Calculated defect formation energy and maximum shift of a host atom of point defects in crystals that contain tantalum

Calculations with PET-OMAD-S in UPET give the defect formation energy and maximum shift of a host atom for the 11 point defects in crystals that contain tantalum in the table below.

```
crystal      crystal structure                                      defect  defect formation energy (eV)  max. shift of a host atom (Å)
TaSiSnC                   Pmm2          Si-on-C antisite, cell of 32 atoms                        −4.085                          1.101
TaNbN2                   P-6m2            N interstitial, cell of 33 atoms                         3.985                          0.617
Ta                         bcc           Ta interstitial, cell of 33 atoms                         6.857                          0.589
TaC                  rock salt            C interstitial, cell of 33 atoms                         6.447                          0.345
Zr2TaCo2Si3             Cmc2_1  Si vacancy (site 3 of 3), cell of 47 atoms                         3.988                          0.176
Ta2C                 CdI2 type            B interstitial, cell of 28 atoms                        −0.173                          0.109
Ta4NbC5                   R-3m   C vacancy (site 3 of 3), cell of 39 atoms                         0.467                          0.056
Ta3Nb5N8                    Pm   N vacancy (site 3 of 4), cell of 31 atoms                         2.315                          0.040
ScTaB4                    Pmmm            H interstitial, cell of 25 atoms                         1.057                          0.034
TaW3Si8                 I4/mmm   W vacancy (site 1 of 2), cell of 23 atoms                         4.213                          0.030
TiTaC2                    R-3m         Ti-on-Ta antisite, cell of 28 atoms                        −0.495                          0.019
```

The defect formation energy is highest for the Ta interstitial in Ta, at 6.857 eV, and lowest for the Si-on-C antisite in TaSiSnC, at −4.085 eV. Knowing the maximum shift of a host atom of a crystal in this table tells us little about its defect formation energy. Splitting the table in two, we find a mean defect formation energy of 0.432 eV for the 5 crystals that contain carbon and of 3.736 eV for the rest. The defects are neutral, and their energies refer to atoms exchanged with the pure elements.